Below are calculated ionisation energy, electron affinity and minimum direct gap for 7 films that contain sulfur. The values come from r2SCAN calculations run in the unnamed code.

| crystal | crystal structure | film | ionisation energy (eV) | electron affinity (eV) | minimum direct gap (eV) |
|---|---|---|---|---|---|
| CdSO4(100) | Pmn2_1 | 9.8 Å | 7.9 | 4.35 | 4.0 |
| GaInS3(11-20) | R3c | 12.7 Å | 6.9 | 5.10 | 1.8 |
| MgHgS2(010) | Cm | 4.1 Å | 6.4 | 3.83 | 2.5 |
| Zn6Cd2TeS7(11-20) | – | 8 Å, Te at the surface | 6.2 | 3.50 | 2.7 |
| Zn2Cd3Te3S2(11-20) | R3m | 8.5 Å | 5.7 | 3.74 | 2.0 |
| MgS2(11-20) | R-3m | 21.9 Å | 5.3 | 3.93 | 1.5 |
| SrCu2SiS4(100) | I-42m | 9.2 Å | 5.0 | 3.37 | 1.7 |

Where the electron affinity is larger, the ionisation energy is usually higher too. MgS2(11-20) has a larger electron affinity than Zn6Cd2TeS7(11-20), 3.93 eV against 3.50 eV, but a lower ionisation energy, 5.3 eV against 6.2 eV. This runs against the trend. Of all entries, the electron affinity is largest for GaInS3(11-20), at 5.10 eV, and smallest for SrCu2SiS4(100), at 3.37 eV.